**Calculated mean nearest-neighbour distance, net spin moment per atom and density of states near the Fermi level of films that contain nickel**

Here we look at 8 films that contain nickel. Their mean nearest-neighbour distance, net spin moment per atom and density of states near the Fermi level, given in the table, come from calculations with PBEsol carried out in the unnamed plane-wave code.

```
crystal          crystal structure                     film  mean nearest-neighbour distance (Å)  net moment per atom (μB)  DOS within 0.2 eV of the Fermi level (states/eV per atom)
Ni2Pt(001)                    Immm                    7.7 Å                               2.4830                      0.60                                                      1.713
FeNi2Ru(001)                     –   9 Å, Ru at the surface                               2.4684                      1.12                                                      1.288
Al2Fe3Ni5(101)                   –  10 Å, Al at the surface                               2.4495                      0.94                                                      0.713
MnFe2Co3Ni(100)                  –  10 Å, Mn at the surface                               2.4374                      2.06                                                      1.192
Ni4PdPt2(11-20)                R3m                    6.6 Å                               2.4322                      0.57                                                      1.702
Co3Ni(001)                       –  14 Å, Ni at the surface                               2.4161                      1.38                                                      1.209
FeNi3(111)                       –   8 Å, Ni at the surface                               2.4137                      1.18                                                      0.832
FeNiB2(010)                   Amm2                    5.7 Å                               1.9042                      0.21                                                      0.529
```

The net spin moment per atom ranges from 0.21 μB for FeNiB2(010) up to 2.06 μB for MnFe2Co3Ni(100). No clear connection between the mean nearest-neighbour distance and the net spin moment per atom can be read from these values. The crystals Al2Fe3Ni5(101) and MnFe2Co3Ni(100) have nearly the same mean nearest-neighbour distance, 2.4495 Å and 2.4374 Å, yet their net spin moment per atom differs clearly: 0.94 μB against 2.06 μB.